### Films that contain phosphorus: electron affinity, ionisation energy and band gap

The values in the table are computed ones: the electron affinity, ionisation energy and band gap of 9 films that contain phosphorus, from PBEsol runs in GPAW 26.7.0. We did not relax the structures with the same method. They had been relaxed with r2SCAN before these calculations.

```
crystal         crystal structure    film  electron affinity (eV)  ionisation energy (eV)  band gap (eV)
Sc2BiP(11-20)            P6_3/mmc   3.8 Å                     4.8                   5.369            0.6
B3P2N(100)                   Imm2   9.0 Å                     4.5                   5.511            1.0
HgP4(010)                  P2_1/c  13.0 Å                     4.4                   4.829            0.5
Al2SbP(11-20)                 R3m   8.3 Å                     4.2                   5.170            0.9
Ga6As5P(010)                   Cm  11.9 Å                     4.0                   4.915            0.9
GaBP2(11-20)                  R3m   3.5 Å                     4.0                   5.517            1.5
AlSiP3(001)                  Pnma   6.1 Å                     3.9                   5.048            1.2
Ga2InAs2P(100)               Imm2   4.1 Å                     3.5                   5.260            1.8
Al2GaAsP2(010)               Imm2   3.9 Å                     3.5                   5.571            2.1
```

Most crystals with a larger electron affinity show a smaller band gap, but this holds as a tendency rather than a rule. Compare B3P2N(100) with Al2SbP(11-20). Although B3P2N(100) has a larger electron affinity (4.5 eV versus 4.2 eV), its band gap is larger (1.0 eV versus 0.9 eV). If we split the table into the 3 crystals that contain arsenic and the rest, the mean electron affinity comes out at 3.7 eV and 4.3 eV respectively.